Calculated with PBEsol in the unnamed code, the elastic constant C11 and maximum atomic spin moment of 15 crystals of space group F-43m are set out below.

```
crystal,C11 (GPa),max. spin moment of an atom (μB)
MnCoOsSi,364.84,2.7
MnCoIrSi,326.44,3.2
BaCaAlRuO6,292.15,1.4
MnCoIrGe,291.41,3.3
Fe2CoGe,283.88,2.7
MnAlFeNi,280.95,2.6
MnAlFePt,271.55,2.9
Fe2RuSn,247.65,2.9
Fe2CoSn,230.59,2.7
TiNi4PbO8,221.82,1.4
MnAlFeAu,208.12,3.1
Fe2CoPb,191.63,2.8
Fe2NiSn,190.64,2.7
Fe2PtSn,186.09,2.9
Cu6SiO8,29.83,0.5
```

Judged from this table, maximum atomic spin moment and elastic constant C11 are not related in any obvious manner. For the 6 crystals that contain manganese, the elastic constant C11 averages 290.55 GPa. The remaining entries average 208.25 GPa.

The values of elastic constant C11 span the interval between Cu6SiO8, with 29.83 GPa, and MnCoOsSi, with 364.84 GPa. The series Fe2CoGe 283.88 GPa, Fe2CoSn 230.59 GPa, Fe2CoPb 191.63 GPa, in which one element moves down its group, shows an elastic constant C11 that falls at every step.